### Gold-doped crystals: distance to the site's neighbours, substitution energy and change in volume per atom

Here we compare 14 gold-doped crystals. For each one the table gives the distance to the site's neighbours, substitution energy and change in volume per atom. The values come from SevenNet-l3i5 calculations in SevenNet 0.13.0.

<table>
<tr><th>crystal</th><th>crystal structure</th><th>defect</th><th>mean distance to neighbours (Å)</th><th>substitution energy (eV)</th><th>change in volume (%)</th></tr>
<tr><td>CaCuP</td><td>P6_3/mmc</td><td>Au-doped, cell of 24 atoms</td><td>2.47</td><td>−0.01</td><td>2.12</td></tr>
<tr><td>CuAgHgSiSe4</td><td>I-4</td><td>Au-doped, cell of 32 atoms</td><td>2.65</td><td>0.63</td><td>−1.11</td></tr>
<tr><td>Pt2Si</td><td>P31m</td><td>Au-doped, cell of 27 atoms</td><td>2.87</td><td>0.65</td><td>0.33</td></tr>
<tr><td>Al3Pd2</td><td>P-3m1</td><td>Au-doped, cell of 30 atoms</td><td>2.78</td><td>0.86</td><td>0.83</td></tr>
<tr><td>LiGa2Pd</td><td>Heusler</td><td>Au-doped, cell of 32 atoms</td><td>2.75</td><td>0.90</td><td>1.44</td></tr>
<tr><td>ThOs2Si2</td><td>I4/mmm</td><td>Au-doped, cell of 25 atoms</td><td>2.56</td><td>0.92</td><td>0.94</td></tr>
<tr><td>PtSn2</td><td>fluorite</td><td>Au-doped, cell of 24 atoms</td><td>2.94</td><td>1.02</td><td>1.40</td></tr>
<tr><td>ZnCd3Te4</td><td>P-43m</td><td>Au-doped, cell of 32 atoms</td><td>2.80</td><td>1.03</td><td>0.97</td></tr>
<tr><td>MgGeP2</td><td>I-42d</td><td>Au-doped, cell of 40 atoms</td><td>2.47</td><td>1.31</td><td>−0.89</td></tr>
<tr><td>Pd4Pt2Si3</td><td>Amm2</td><td>Au-doped, cell of 36 atoms</td><td>2.56</td><td>1.33</td><td>0.83</td></tr>
<tr><td>CdS</td><td>rock salt</td><td>Au-doped, cell of 32 atoms</td><td>2.69</td><td>1.49</td><td>0.66</td></tr>
<tr><td>ZrRuP</td><td>P-62m</td><td>Au-doped, cell of 27 atoms</td><td>2.85</td><td>1.50</td><td>1.42</td></tr>
<tr><td>AlIr</td><td>CsCl type</td><td>Au-doped, cell of 32 atoms</td><td>2.67</td><td>1.67</td><td>1.19</td></tr>
<tr><td>CoNi3Si8</td><td>Cmmm</td><td>Au-doped, cell of 24 atoms</td><td>2.58</td><td>2.53</td><td>5.59</td></tr>
</table>

In this table the distance to the site's neighbours and the change in volume per atom show no clear relation. Here the defects are neutral. We give their energies for atoms exchanged with the pure elements.